Below you will find 12 point defects in crystals that contain gallium, together with their defect formation energy and maximum gap near the Fermi level. These numbers were calculated using Quantum ESPRESSO and PBEsol.

| crystal | crystal structure | defect | defect formation energy (eV) | max. gap near the Fermi level (eV) |
|---|---|---|---|---|
| ZnGaTlO4 | R3m | Tl-on-Ga antisite, cell of 28 atoms | 3.70 | 0.20 |
| Ga3SbAsP | Imm2 | Sb vacancy, cell of 29 atoms | 1.69 | 0.30 |
| GaInN2 | R3m | Ga-on-In antisite, cell of 28 atoms | -1.41 | 0.32 |
| YSc4GaN6 | P2/m | N vacancy (site 4 of 4), cell of 23 atoms | 3.87 | 0.46 |
| GaCuO2 | P6_3/mmc | Li interstitial, cell of 33 atoms | 0.74 | 0.72 |
| AlGaInN3 | P3m1 | Al-on-Ga antisite (site 1 of 2), cell of 36 atoms | -1.68 | 0.76 |
| Sc2GaN3 | P-3m1 | Li interstitial, −0.5% biaxial strain in the (0001) plane, cell of 25 atoms | 2.26 | 0.77 |
| Ga2AsP | P3m1 | P-on-As antisite (site 1 of 3), cell of 36 atoms | -0.22 | 0.93 |
| AlGa5P6 | Pm | Ga vacancy (site 5 of 5), cell of 23 atoms | 4.15 | 1.21 |
| Ga4SeS3 | Pm | Ga vacancy (site 4 of 4), cell of 31 atoms | 2.78 | 1.24 |
| AlGaCu2O4 | P-3m1 | Cu vacancy, cell of 31 atoms | 1.17 | 1.73 |
| MgGaInO4 | R3m | Mg interstitial, cell of 29 atoms | 2.38 | 1.77 |

- The largest maximum gap near the Fermi level in this table is that of the Mg interstitial in MgGaInO4, 1.77 eV, while the smallest is that of the Tl-on-Ga antisite in ZnGaTlO4, 0.20 eV.
- If you compare the defect formation energy with the maximum gap near the Fermi level, you will not find any clear pattern here.
- If we pick out the 3 crystals that contain aluminium, their average maximum gap near the Fermi level is 1.23 eV. For the others, it is 0.75 eV.

All defects here are neutral. Their energies refer to atoms exchanged with the pure elements.